# Computed lattice parameter a and formation energy of crystals of space group P3m1

The table lists the lattice parameter a and formation energy of 9 crystals of space group P3m1, calculated with PET-OMat-S+D3(BJ) in UPET.

| crystal | a (Å) | formation energy (eV/atom) |
|---|---|---|
| HgZnTe2 | 4.46 | -0.21 |
| Zn3Hg3Te5S | 4.38 | -0.23 |
| ZnHgTeSe | 4.30 | -0.26 |
| AlTlAsP | 4.10 | -0.07 |
| Al3As2P | 3.96 | -0.46 |
| In4SeS3 | 3.93 | -0.57 |
| Zr4Se3S5 | 3.68 | -1.55 |
| HfTiS4 | 3.51 | -1.53 |
| Mo4Te4Se3S | 3.36 | -0.49 |

Among these crystals, the lattice parameter a was largest for HgZnTe2, with 4.46 Å, and smallest for Mo4Te4Se3S, with 3.36 Å. Crystals with a larger lattice parameter a mostly showed a higher formation energy as well. One deviation concerned Zn3Hg3Te5S and AlTlAsP. Although Zn3Hg3Te5S had the larger lattice parameter a, with 4.38 Å against 4.10 Å, its formation energy (-0.23 eV/atom) was lower than that of AlTlAsP (-0.07 eV/atom). For the 3 crystals that contain zinc, the mean lattice parameter a came to 4.38 Å. For the remaining crystals it came to 3.76 Å.